Calculated formation energy, band gap, mean nearest-neighbour distance and density of states near the Fermi level of crystals of four elements

For 8 crystals of four elements, the table gives the formation energy, band gap, mean nearest-neighbour distance and density of states near the Fermi level as obtained from r2SCAN calculations carried out with VASP 6.6.1.

| crystal | structure | formation energy (eV/atom) | band gap (eV) | mean nearest-neighbour distance (Å) | DOS within 0.2 eV of the Fermi level (states/eV per atom) |
|---|---|---|---|---|---|
| ScAlGeO | R-3m | -1.645 | 0.000 | 2.119 | 0.103 |
| TaMoCN | P-6m2 | -0.551 | 0.000 | 2.195 | 0.450 |
| HfTiCN | I-4m2 | -1.567 | 0.000 | 2.204 | 0.288 |
| ZrVSiC | R3m | -0.528 | 0.000 | 2.261 | 0.481 |
| Ni6Ag2BiSb | Pmm2 | 0.268 | 0.000 | 2.465 | 0.710 |
| NbW2CN2 | P-6m2 | -0.639 | 0.000 | 2.193 | 0.280 |
| TaNbSiC | R3m | -0.424 | 0.000 | 2.319 | 0.631 |
| Pt2Te2SeS | Pm | -0.406 | 0.000 | 2.553 | 0.223 |

Crystals with a larger mean nearest-neighbour distance tend to have a higher formation energy as well, although the trend is not without exceptions. HfTiCN and TaMoCN go against this trend. HfTiCN has the larger mean nearest-neighbour distance of the two (2.204 Å against 2.195 Å), yet its formation energy, -1.567 eV/atom, is lower than that of TaMoCN, -0.551 eV/atom.